The table below lists the volume per atom and maximum zone-centre phonon frequency without LO shift of 10 crystals that contain carbon. I calculated all values with PET-OMat-S in UPET 0.3.1.

| crystal | structure | volume per atom (Å³) | max. phonon at Γ, no LO shift (cm⁻¹) |
|---|---|---|---|
| TaNb3Mo2C3 | P3m1 | 13.654 | 630 |
| Nb4VC2N3 | Cm | 10.845 | 648 |
| Ti3Ta3Si2C4 | P3m1 | 12.563 | 654 |
| Ta4GeC3 | P-43m | 16.370 | 654 |
| Ta2V3CN4 | Amm2 | 9.715 | 669 |
| Ta2Nb3CN4 | I4/mmm | 11.096 | 680 |
| ScAl3C3 | P-6m2 | 13.632 | 705 |
| Si2Ge3Pb2C | Fmm2 | 23.540 | 767 |
| TiSi4C5 | P3m1 | 11.058 | 871 |
| ScPdC2 | P4/nmm | 12.161 | 1386 |

I looked for a link between the maximum zone-centre phonon frequency without LO shift and the volume per atom in these crystals and did not find a clear one.